For 9 crystals that contain chromium, the net spin moments per atom given here were calculated with r2SCAN, using VASP 6.6.1. The structural parameters on which these values rest were obtained in an earlier relaxation with PBE+U. The mean atomic mass in the table is not a result of the calculations but follows directly from the chemical formula.

| crystal | net moment per atom (μB) | mean atomic mass (u) |
|---|---|---|
| Ca4CrO6 (C2/c) | 0.18 | 28.0 |
| Mg2CrAs2O9 (Iba2) | 0.14 | 28.2 |
| NaCr3Fe2O8 (R-3m) | 0.07 | 29.9 |
| CaLaCr3O7 (P2_1) | 0.25 | 37.2 |
| BaCr2Mo2O11 (R-3m) | 0.00 | 38.1 |
| NaCr4TlO8 (Pmmn) | 0.00 | 40.2 |
| CrCd2PO6 (Cmcm) | 0.00 | 40.4 |
| BaCr2O4 (Pmn2_1) | 0.00 | 43.6 |
| CrAuF4 (P2_1/m) | 0.50 | 54.2 |

For this set of crystals, knowing the mean atomic mass gives little indication of the net spin moment per atom.